This page gathers elastic constant C11 and density for 11 crystals of space group P4mm. None of these numbers are measured. They come from MACE-MPA-0 calculations run in MACE.

| crystal | C11 (GPa) | density (g/cm³) |
|---|---|---|
| NaLiFe2P2 | 137 | 3.7 |
| Mg2ZnCoO4 | 280 | 4.9 |
| TiVCN | 523 | 5.5 |
| Al3Ni2Cu | 147 | 5.8 |
| Mn2Cu2SbAs | 83 | 7.4 |
| TiCoCu2 | 176 | 7.7 |
| Al5Ni2IrRu2 | 314 | 8.3 |
| TiCo3Ru3Mo | 318 | 9.9 |
| TiCuPtMo9 | 184 | 10.4 |
| ZrTaNbRu3 | 262 | 11.1 |
| SmYAu2Bi4 | 72 | 11.3 |

The highest density in the table belongs to SmYAu2Bi4 (11.3 g/cm³). The lowest density belongs to NaLiFe2P2 (3.7 g/cm³). We do not see any clear link between elastic constant C11 and density for these crystals. The 3 crystals that contain ruthenium have a mean density of 9.8 g/cm³. For the others the mean is 7.1 g/cm³.